What follows is a table of 14 point defects in crystals that contain iridium together with their distance to the site's neighbours and density of states near the Fermi level. The values are not measured but calculated, using PBE as implemented in Quantum ESPRESSO.

```
crystal    crystal structure                      defect  mean distance to neighbours (Å)  DOS within 0.4 eV of the Fermi level (states/eV per atom)
Na2IrO3                 C2/m                      25% Bi                           2.2745                                                      0.379
LaIn5Ir               P4/mmm  Hg-doped, cell of 28 atoms                           3.3426                                                      0.370
PtIrSiGe                  Pm                    12.5% Al                           2.6573                                                      0.212
ScIr2            cubic Laves                      25% Pt                           2.6246                                                      0.847
PtIr6                   R-3m                    16.7% In                           2.8330                                                      1.041
Al5CuIr                P-6m2                      10% Au                           2.8961                                                      0.408
NiIr11                 P-6m2                    9.09% Cu                           2.7009                                                      1.262
HfIrRu2O8               P2/m                     12.5% N                           1.9298                                                      0.547
Ir2P            antifluorite  Se-doped, cell of 24 atoms                           2.4845                                                      0.321
Ti3Ir                  Pm-3n                      25% Cd                           2.9047                                                      1.293
IrO2                P4_2/mnm   P-doped, cell of 24 atoms                           2.1235                                                      0.478
CoIr2Si6               P-3m1  As-doped, cell of 36 atoms                           2.7508                                                      0.351
LaIr2            cubic Laves                      25% Cu                           2.6636                                                      0.727
PdIrGe                P4/nmm  Au-doped, cell of 24 atoms                           2.4241                                                      0.607
```

Of the crystals listed, Hg-doped LaIn5Ir has the largest distance to the site's neighbours, 3.3426 Å, and HfIrRu2O8 with 12.5% N the smallest, at 1.9298 Å. No clear connection between the density of states near the Fermi level and the distance to the site's neighbours can be made out in this table. A mean distance to the site's neighbours of 2.1093 Å is found for the 3 crystals that contain oxygen, and of 2.7529 Å for the rest.